Here we have 14 single layers. For each one, the mean nearest-neighbour distance and minimum direct gap were calculated with LDA in CP2K.

```json
[
  {"crystal": "Zn2PBr", "mean nearest-neighbour distance (Å)": 2.33, "minimum direct gap (eV)": 0.2},
  {"crystal": "TiS2", "mean nearest-neighbour distance (Å)": 2.38, "minimum direct gap (eV)": 1.0},
  {"crystal": "ZnCl2", "mean nearest-neighbour distance (Å)": 2.42, "minimum direct gap (eV)": 4.7},
  {"crystal": "ZrVPTe2", "mean nearest-neighbour distance (Å)": 2.57, "minimum direct gap (eV)": 0.3},
  {"crystal": "GaSbSe2S", "mean nearest-neighbour distance (Å)": 2.60, "minimum direct gap (eV)": 1.2},
  {"crystal": "GaIn3Te4", "mean nearest-neighbour distance (Å)": 2.70, "minimum direct gap (eV)": 1.5},
  {"crystal": "ZnPbTe2", "mean nearest-neighbour distance (Å)": 2.70, "minimum direct gap (eV)": 1.5},
  {"crystal": "CdBr2", "mean nearest-neighbour distance (Å)": 2.76, "minimum direct gap (eV)": 3.3},
  {"crystal": "Sc3BiTe4Se2", "mean nearest-neighbour distance (Å)": 2.79, "minimum direct gap (eV)": 0.6},
  {"crystal": "GeIBr", "mean nearest-neighbour distance (Å)": 2.85, "minimum direct gap (eV)": 2.7},
  {"crystal": "Bi4Se5S", "mean nearest-neighbour distance (Å)": 2.86, "minimum direct gap (eV)": 1.2},
  {"crystal": "Sb4Te3Se3", "mean nearest-neighbour distance (Å)": 2.90, "minimum direct gap (eV)": 0.9},
  {"crystal": "InSbTe3", "mean nearest-neighbour distance (Å)": 2.95, "minimum direct gap (eV)": 1.0},
  {"crystal": "Bi", "mean nearest-neighbour distance (Å)": 2.97, "minimum direct gap (eV)": 0.8}
]
```

ZnCl2 has the largest minimum direct gap here, 4.7 eV. Zn2PBr has the smallest, 0.2 eV. Does the mean nearest-neighbour distance follow the minimum direct gap? In this table, not in any clear way.